Computed surface energy, mean nearest-neighbour distance and electron affinity for films with (101) faces

The surface energy, mean nearest-neighbour distance and electron affinity of 17 films with (101) faces are given below. Each value is a calculated result. The calculations used PBEsol in VASP.

```
crystal        crystal structure    film  surface energy (J/m²)  mean nearest-neighbour distance (Å)  electron affinity (eV)
ScAlN2(101)             I4_1/amd   7.7 Å                    1.8                                 1.97                    2.07
LiMgN(101)              P4_2/mmc   8.6 Å                    0.8                                 2.08                    2.09
KAlTe2(101)               I4/mcm   8.0 Å                    0.4                                 2.79                    2.78
Nd2TeO2(101)              I4/mmm   3.8 Å                    0.7                                 2.36                    2.98
InTlSe2(101)              I4/mcm   5.2 Å                    0.2                                 2.76                    3.29
BaZn2As2(101)             I4/mmm   3.9 Å                    0.6                                 2.58                    3.41
NaReO4(101)               I4_1/a   9.8 Å                    0.2                                 1.86                    3.42
Bi2TeO2(101)              I4/mmm   3.8 Å                    0.4                                 2.31                    3.67
TeO2(101)               P4_32_12   8.1 Å                    0.4                                 1.91                    3.76
TlS(101)                  I4/mcm   7.7 Å                    0.4                                 2.56                    3.86
InTe(101)                 I4/mcm   8.1 Å                    0.4                                 2.87                    4.08
NaMgSb(101)               P4/nmm  11.8 Å                    0.7                                 2.94                    4.15
GaTlTe2(101)              I4/mcm   5.3 Å                    0.2                                 2.79                    4.18
LaBiSe2O(101)             P4/nmm   7.9 Å                    0.6                                 2.52                    4.20
NaMgAs(101)               P4/nmm  11.2 Å                    0.8                                 2.74                    4.34
PtS(101)                P4_2/mmc   9.0 Å                    1.0                                 2.26                    5.12
TiO2(101)               I4_1/amd  14.0 Å                    0.6                                 1.87                    5.13
```

No clear link between the electron affinity and the mean nearest-neighbour distance appears in this table. The electron affinity hardly differs between BaZn2As2(101) and NaReO4(101). It is 3.41 eV and 3.42 eV. The mean nearest-neighbour distance is clearly different, at 2.58 Å and 1.86 Å.